# Mean nearest-neighbour distance, shear modulus, maximum zone-centre phonon frequency without LO shift and minimum optical phonon frequency of crystals of four elements

The following mean nearest-neighbour distance, shear modulus, maximum zone-centre phonon frequency without LO shift and minimum optical phonon frequency values were obtained from LAMMPS 22 Jul 2025 calculations with Stillinger-Weber. The set comprised 8 crystals of four elements.

| crystal | mean nearest-neighbour distance (Å) | shear modulus (GPa) | max. phonon at Γ, no LO shift (cm⁻¹) | min. optical phonon at Γ (cm⁻¹) |
|---|---|---|---|---|
| Cd2Hg3Te4Se (Imm2) | 2.74 | 17.03 | 202 | 36 |
| Cd5HgTe4Se2 (P3m1) | 2.71 | 21.15 | 237 | 25 |
| Cd4TeSe2S (Pmm2) | 2.62 | 28.55 | 364 | 60 |
| Cd3Hg3Se2S4 (Cm) | 2.54 | 29.46 | 363 | 50 |
| Zn3CdTeSe3 (Pmm2) | 2.51 | 30.68 | 319 | 62 |
| Zn5Te2SeS2 (Imm2) | 2.47 | 28.58 | 437 | 47 |
| Zn4TeSeS2 (R3m) | 2.42 | 36.08 | 446 | 54 |
| Zn2CdHgS4 (P-42m) | 2.40 | 27.60 | 445 | 95 |

A higher minimum optical phonon frequency mostly went together with a smaller mean nearest-neighbour distance. Cd4TeSe2S and Zn5Te2SeS2 went against this trend. Cd4TeSe2S had the higher minimum optical phonon frequency of the two (60 cm⁻¹ against 47 cm⁻¹), yet its mean nearest-neighbour distance was larger: 2.62 Å against 2.47 Å.

Of the entries, 4 contain zinc. Their mean minimum optical phonon frequency was 64 cm⁻¹, against 43 cm⁻¹ for the others. The minimum optical phonon frequency was highest for Zn2CdHgS4 (95 cm⁻¹) and lowest for Cd5HgTe4Se2 (25 cm⁻¹).